The elastic constant C33, maximum zone-centre phonon frequency without LO shift, volume per atom and elastic constant C44 given here for 8 crystals that contain platinum are results of PBEsol calculations carried out with GPAW 26.7.0.

| crystal | C33 (GPa) | max. phonon at Γ, no LO shift (cm⁻¹) | volume per atom (Å³) | C44 (GPa) |
|---|---|---|---|---|
| Ta2PtW (P4/mmm) | 331.17 | 189.98 | 16.5 | 113.58 |
| NiPt (P4/mmm) | 313.33 | 259.17 | 12.8 | 138.56 |
| Al2PtRu (P4/mmm) | 306.73 | 338.45 | 13.6 | 121.55 |
| Al2PtW (P4/mmm) | 267.03 | 377.86 | 14.5 | 125.28 |
| ZnPt (P4/mmm) | 239.57 | 207.22 | 14.0 | 91.53 |
| PtBi (NiAs type) | 228.68 | 172.11 | 22.6 | 34.61 |
| LiFePt2 (P4/mmm) | 184.66 | 442.21 | 13.4 | 78.21 |
| Ba2AuPtAs2 (P-6m2) | 88.97 | 191.10 | 26.2 | 28.62 |

The maximum zone-centre phonon frequency without LO shift mostly decreases as the volume per atom increases. This does not hold for Al2PtW and NiPt. The volume per atom of Al2PtW is larger, 14.5 Å³ against 12.8 Å³, while its maximum zone-centre phonon frequency without LO shift is higher, 377.86 cm⁻¹ against 259.17 cm⁻¹. The maximum zone-centre phonon frequency without LO shift ranges from 172.11 cm⁻¹ for PtBi to 442.21 cm⁻¹ for LiFePt2.